### Films with (110) faces that contain sulfur, calculated electron affinity, band gap and ionisation energy

Unnamed-code calculations with r2SCAN gave the electron affinity, band gap and ionisation energy of the 13 films with (110) faces that contain sulfur tabulated below.

| crystal | crystal structure | film | electron affinity (eV) | band gap (eV) | ionisation energy (eV) |
|---|---|---|---|---|---|
| LaSO(110) | Cmce | 13.4 Å | 1.628 | 2.1 | 3.70 |
| NaLuSeS(110) | I4_1md | 11.9 Å | 2.618 | 2.5 | 5.14 |
| Pb7SeS6(110) | C2/m | 8.3 Å | 3.429 | 1.4 | 4.86 |
| Mg5Zn5Te6S4(110) | – | 11 Å, S at the surface | 3.528 | 2.1 | 5.58 |
| Th5Si5S4O16(110) | – | 13 Å, S at the surface | 3.665 | 2.5 | 6.20 |
| Ga2Ag2TeS3(110) | – | 8 Å, Te at the surface | 3.685 | 2.1 | 5.80 |
| Cd2SeS(110) | I-42d | 4.2 Å | 3.709 | 2.4 | 6.10 |
| Pb2SeS(110) | P2/m | 11.0 Å | 3.962 | 1.0 | 4.95 |
| CdS(110) | zinc blende | 18.5 Å | 4.469 | 1.8 | 6.25 |
| InAgS2(110) | Pna2_1 | 10.6 Å | 4.905 | 1.1 | 6.03 |
| TiS2(110) | Pca2_1 | 12.7 Å | 4.942 | 0.8 | 5.70 |
| TaAgS3(110) | Cmcm | 9.7 Å | 5.114 | 0.5 | 5.59 |
| SnSeS(110) | Imma | 10.8 Å | 5.197 | 0.9 | 6.05 |

SnSeS(110) has the largest electron affinity in the table (5.197 eV), LaSO(110) the smallest electron affinity (1.628 eV). Where the electron affinity is larger, the band gap is mostly smaller. Cd2SeS(110) is an exception: its electron affinity is larger than that of Pb7SeS6(110) (3.709 eV against 3.429 eV), yet its band gap is larger (2.4 eV against 1.4 eV). Another exception concerns Th5Si5S4O16(110), whose electron affinity of 3.665 eV is larger than the 1.628 eV of LaSO(110), but whose band gap of 2.5 eV is larger than the 2.1 eV of LaSO(110).